We have now completed PBEsol calculations in GPAW 26.7.0 for 11 point defects in crystals that contain oxygen, and the table below gives the resulting gap between filled and empty levels and defect formation energy for each of them.

\begin{tabular}{lrrrr}
\hline
crystal & crystal structure & defect & gap between filled and empty levels (eV) & defect formation energy (eV) \\
\hline
AlInO3 & R32 & Al-on-In antisite, cell of 40 atoms & 2.466 & -3.328 \\
LaYO3 & C2/m & Y-on-La antisite, cell of 30 atoms & 3.840 & -0.476 \\
K2TaNbO6 & P4/mmm & Nb-on-Ta antisite, cell of 40 atoms & 1.553 & 0.540 \\
MgSiO3 & C2/m & F interstitial, cell of 31 atoms & 0.000 & 1.321 \\
Ta2O5 & Cmmm & O vacancy (site 2 of 3), cell of 27 atoms & 0.538 & 1.921 \\
Sc3Al3WO12 & R3 & O interstitial, cell of 39 atoms & 0.000 & 2.467 \\
WO3 & P2\_1/c & W vacancy (site 1 of 2), cell of 31 atoms & 0.466 & 2.995 \\
In2Si2O7 & C2/m & Cu interstitial, cell of 34 atoms & 0.000 & 3.356 \\
TiGeO4 & Cmmm & O vacancy (next to 2 Ge and 1 Ti), cell of 23 atoms & 0.241 & 4.318 \\
MgV2O6 & C2/m & O vacancy (2-fold site), cell of 26 atoms & 0.246 & 4.456 \\
LuTaO4 & P2/c & Lu vacancy, cell of 23 atoms & 0.000 & 13.510 \\
\hline
\end{tabular}

The defect formation energy ranges from -3.328 eV for the Al-on-In antisite in AlInO3 up to 13.510 eV for the Lu vacancy in LuTaO4. On the whole, crystals with a larger gap between filled and empty levels tend to have a lower defect formation energy, although the trend is not without exceptions. Against this trend, the O vacancy in MgV2O6 combines a larger gap between filled and empty levels than the F interstitial in MgSiO3 (0.246 eV versus 0.000 eV) with a defect formation energy that is higher (4.456 eV versus 1.321 eV). Each defect is treated as neutral, and its energy is calculated for atoms exchanged with the pure elements.